Calculated density, elastic constant C11 and bulk modulus of crystals of four elements

The table lists the density, elastic constant C11 and bulk modulus of 10 crystals of four elements, calculated with PET-OMAD-S in UPET.

| crystal | density (g/cm³) | C11 (GPa) | bulk modulus (GPa) |
|---|---|---|---|
| TiMoSiGe (P-6m2) | 6.7 | 168.9 | 147 |
| YSc3InN5 (I4mm) | 5.6 | 363.1 | 183 |
| MgZnGe2O6 (R3) | 5.6 | 346.7 | 175 |
| AlCuAgPt (P4/mmm) | 11.5 | 217.6 | 146 |
| GaB4P2N3 (R3m) | 3.9 | 339.7 | 206 |
| HfVWC2 (R3m) | 12.3 | 422.4 | 234 |
| Mg2Zn2CdSe5 (I-4m2) | 4.6 | 83.7 | 53 |
| Tl2Pt4P3I3 (P3m1) | 10.1 | 87.1 | 44 |
| Zr2Nb2RuN5 (R3m) | 8.3 | 450.1 | 258 |
| Co4CuPt3O8 (R-3m) | 10.6 | 348.5 | 241 |

Of all the entries, Zr2Nb2RuN5 has the highest bulk modulus, at 258 GPa. The lowest is that of Tl2Pt4P3I3, at 44 GPa. There is a general tendency for the elastic constant C11 to increase with the bulk modulus. Compare TiMoSiGe with AlCuAgPt: the bulk modulus is 147 GPa and 146 GPa respectively, so TiMoSiGe has the higher bulk modulus, yet its elastic constant C11 is lower (168.9 GPa against 217.6 GPa). Crystals that contain nitrogen (3 of them) have an average bulk modulus of 216 GPa, and the others one of 149 GPa.

These results say nothing about whether every crystal listed can actually be made. Some of them exist only on paper.